Calculated surface energy, mean nearest-neighbour distance, density of states near the Fermi level and work function for films with (110) faces

We calculate the surface energy, mean nearest-neighbour distance, density of states near the Fermi level and work function of 8 films with (110) faces with LDA, running GPAW, and collect the results in this table.

| crystal | crystal structure | film | surface energy (J/m²) | mean nearest-neighbour distance (Å) | DOS within 0.2 eV of the Fermi level (states/eV per atom) | work function (eV) |
|---|---|---|---|---|---|---|
| AlAu2(110) | I4/mmm | 11.7 Å | 0.98 | 2.7085 | 0.24 | 4.987 |
| ScSb(110) | rock salt | 10.2 Å | 1.31 | 2.8275 | 0.38 | 4.466 |
| TaNbWC3(110) | I4mm | 4.4 Å | 1.84 | 2.0930 | 0.42 | 4.002 |
| TiNbGa2(110) | Pmmm | 6.8 Å | 1.86 | 2.7063 | 0.92 | 4.679 |
| TiTaSi2Ge2(110) | F222 | 6.3 Å | 2.03 | 2.4501 | 0.56 | 4.780 |
| Nb(110) | bcc | 9.2 Å | 2.41 | 2.7130 | 1.22 | 4.757 |
| W3Si4Ge2(110) | C2/m | 7.6 Å | 2.52 | 2.5167 | 0.47 | 4.534 |
| TiMo(110) | C2/m | 3.9 Å | 2.57 | 2.3969 | 0.90 | 3.918 |

A higher density of states near the Fermi level generally goes with a higher surface energy in this table. TiNbGa2(110) and W3Si4Ge2(110) run against this tendency: TiNbGa2(110) has the higher density of states near the Fermi level (0.92 states/eV per atom against 0.47 states/eV per atom), yet its surface energy is lower (1.86 J/m² against 2.52 J/m²). The surface energy ranges from 0.98 J/m² for AlAu2(110) to 2.57 J/m² for TiMo(110).